Table: elastic constant C11, shear modulus and lattice parameter a for crystals of the CsCl type that contain indium

Below are 6 crystals of the CsCl type that contain indium with their elastic constant C11, shear modulus and lattice parameter a. The values were calculated with LDA, using GPAW 26.7.0.

| crystal | C11 (GPa) | shear modulus (GPa) | a (Å) |
|---|---|---|---|
| LaIn | 69.1 | 21.38 | 3.85 |
| CaIn | 57.0 | 24.74 | 3.73 |
| YIn | 79.0 | 24.15 | 3.66 |
| LiIn | 55.1 | 25.15 | 3.29 |
| InPd | 171.1 | 34.40 | 3.21 |
| InNi | 187.2 | 47.89 | 3.06 |

Of the crystals in the table, LaIn has the largest lattice parameter a, 3.85 Å, and InNi the smallest lattice parameter a, 3.06 Å. In most cases, the crystal with the larger lattice parameter a has the lower shear modulus. CaIn and YIn go against this. The lattice parameter a of CaIn is larger (3.73 Å against 3.66 Å), but its shear modulus is higher (24.74 GPa against 24.15 GPa).